# Memo on band gap, density and lattice parameter a of crystals of space group P-43m that contain oxygen

The band gap, density and lattice parameter a of 8 crystals of space group P-43m that contain oxygen are tabulated below. I obtained them from calculations with r2SCAN, carried out in VASP.

\begin{tabular}{lrrr}
\hline
crystal & band gap (eV) & density (g/cm³) & a (Å) \\
\hline
Hf3SiO8 & 4.832 & 9.3 & 4.9794 \\
Hf3SnO8 & 4.702 & 9.9 & 5.0781 \\
Zr3HfO8 & 4.612 & 7.2 & 5.1078 \\
Hf3TiO8 & 3.822 & 9.3 & 5.0294 \\
Ca3ZnO4 & 2.866 & 3.2 & 5.0508 \\
MgZn3O4 & 1.826 & 5.0 & 4.5587 \\
La3ZnO4 & 0.000 & 5.0 & 5.6464 \\
LaZn3O4 & 0.000 & 5.8 & 4.8622 \\
\hline
\end{tabular}

Sorting the table by density puts most crystals in a similar order by band gap, so a higher density usually means a larger band gap. Not every crystal fits. Compared with Ca3ZnO4, LaZn3O4 has a higher density (5.8 g/cm³ versus 3.2 g/cm³) but a smaller band gap (0.000 eV versus 2.866 eV). Taking only the 4 crystals that contain zinc, I get a mean density of 4.8 g/cm³, compared with 8.9 g/cm³ for all other entries.